# Ionisation energy, band gap, electron affinity and surface energy of films with (001) faces that contain oxygen

Below are 9 films with (001) faces that contain oxygen. For each, the ionisation energy, band gap, electron affinity and surface energy are given. The values come from PBEsol calculations in VASP.

| crystal | crystal structure | film | ionisation energy (eV) | band gap (eV) | electron affinity (eV) | surface energy (J/m²) |
|---|---|---|---|---|---|---|
| HfO2(001) | P4_2/mnm | 6.4 Å | 6.493 | 4.240 | 2.3 | 1.7 |
| HfSnO4(001) | P2_1/c | 5.3 Å | 6.904 | 2.474 | 4.4 | 1.4 |
| TiO2(001) | P4_2/mnm | 7.4 Å | 5.698 | 1.562 | 4.1 | 1.8 |
| SnO2(001) | Pa-3 | 5.1 Å | 7.356 | 1.152 | 6.2 | 1.5 |
| HfTiO4(001) | C2/m | 14.5 Å | 6.912 | 2.918 | 4.0 | 0.9 |
| MgTaNbO6(001) | P-42_1m | 9.2 Å | 7.629 | 1.796 | 5.8 | 2.1 |
| MgGeO2(001) | Pnma | 15.1 Å | 5.317 | 1.520 | 3.8 | 0.5 |
| Ba2ZnO3(001) | C2/c | 18.7 Å | 4.164 | 2.465 | 1.7 | 0.8 |
| TaAlO4(001) | C2/m | 18.4 Å | 6.908 | 3.809 | 3.1 | 0.9 |

The ionisation energy and the electron affinity tend to rise together. A higher ionisation energy usually comes with a larger electron affinity. Compare TaAlO4(001) and TiO2(001). The ionisation energy of TaAlO4(001) is higher: 6.908 eV against 5.698 eV. But its electron affinity is smaller: 3.1 eV against 4.1 eV. Of all entries, MgTaNbO6(001) has the highest ionisation energy: 7.629 eV. At the other end is Ba2ZnO3(001), with 4.164 eV.